I ran PET-OMAD-S calculations in UPET for 10 point defects in crystals that contain nitrogen, and the table below gives the defect formation energy, maximum shift of a host atom and outward shift of the neighbours that came out of them.

\begin{tabular}{lrrrrr}
\hline
crystal & crystal structure & defect & defect formation energy (eV) & max. shift of a host atom (Å) & mean outward shift of neighbours (Å) \\
\hline
HfTi2N3 & P-3m1 & Hf vacancy, cell of 23 atoms & 2.9 & 0.1 & 0.063 \\
Hf3C2N & I4/mmm & C-on-N antisite, cell of 30 atoms & 2.0 & 0.0 & -0.015 \\
Nb3CN2 & P-6m2 & Nb vacancy (next to 6 N), cell of 23 atoms & 4.2 & 0.1 & 0.121 \\
Ti4CN3 & Cmmm & Ti vacancy (next to 2 C and 4 N), cell of 31 atoms & 5.2 & 0.1 & 0.045 \\
Nb2CN & P-3m1 & C-on-N antisite, cell of 36 atoms & 1.7 & 0.0 & -0.011 \\
TaMoN2 & P3m1 & Ta vacancy (site 1 of 2), cell of 31 atoms & 2.7 & 0.1 & 0.083 \\
TaNbCN & R3m & Ta-on-Nb antisite, cell of 28 atoms & 0.0 & 0.0 & -0.028 \\
AlIn2N3 & Imm2 & N vacancy (next to 1 Al), cell of 29 atoms & 1.6 & 0.2 & 0.204 \\
HfTiN2 & P4/mmm & Ti-on-Hf antisite, cell of 32 atoms & 0.0 & 0.1 & -0.024 \\
TiNb2CN2 & P-3m1 & N-on-C antisite, cell of 24 atoms & -1.4 & 0.1 & 0.096 \\
\hline
\end{tabular}

The N vacancy in AlIn2N3 comes out with the largest outward shift of the neighbours in the table (0.204 Å), and the Ta-on-Nb antisite in TaNbCN with the smallest outward shift of the neighbours (-0.028 Å). The outward shift of the neighbours and the maximum shift of a host atom broadly go together here, so that a larger outward shift of the neighbours usually comes with a larger maximum shift of a host atom. An example that does not follow the pattern is the C-on-N antisite in Nb2CN, whose outward shift of the neighbours of -0.011 Å exceeds the -0.024 Å of the Ti-on-Hf antisite in HfTiN2, while the maximum shift of a host atom of the C-on-N antisite in Nb2CN (0.0 Å) is smaller than that of the Ti-on-Hf antisite in HfTiN2 (0.1 Å). If you separate out the 3 crystals that contain hafnium, their mean outward shift of the neighbours is 0.008 Å, against 0.073 Å for the remaining ones. The defects considered are neutral, and the energies are for exchanging atoms with the pure elements.